Results for crystals of space group P3m1: mean nearest-neighbour distance and minimum direct gap

This table gives the mean nearest-neighbour distance and minimum direct gap of 8 crystals of space group P3m1 as calculated with PBEsol in the unnamed plane-wave code.

| crystal | mean nearest-neighbour distance (Å) | minimum direct gap (eV) |
|---|---|---|
| Zn5PbTe5S | 2.5854 | 0.487 |
| CuAgBr2 | 2.4662 | 0.346 |
| Ga3AlAs4 | 2.4492 | 0.593 |
| Zn2BeTeSe2 | 2.3609 | 1.337 |
| La3YO6 | 2.3581 | 3.881 |
| MgCdO2 | 2.0255 | 0.772 |
| KLaZnH6 | 1.9626 | 1.498 |
| TiSi3O8 | 1.6281 | 4.422 |

As a rule, where the mean nearest-neighbour distance is larger, the minimum direct gap is smaller. Zn5PbTe5S and CuAgBr2 go against this tendency: Zn5PbTe5S has the larger mean nearest-neighbour distance (2.5854 Å against 2.4662 Å), yet its minimum direct gap is larger, 0.487 eV against 0.346 eV. The largest mean nearest-neighbour distance in this set belongs to Zn5PbTe5S (2.5854 Å) and the smallest to TiSi3O8 (1.6281 Å).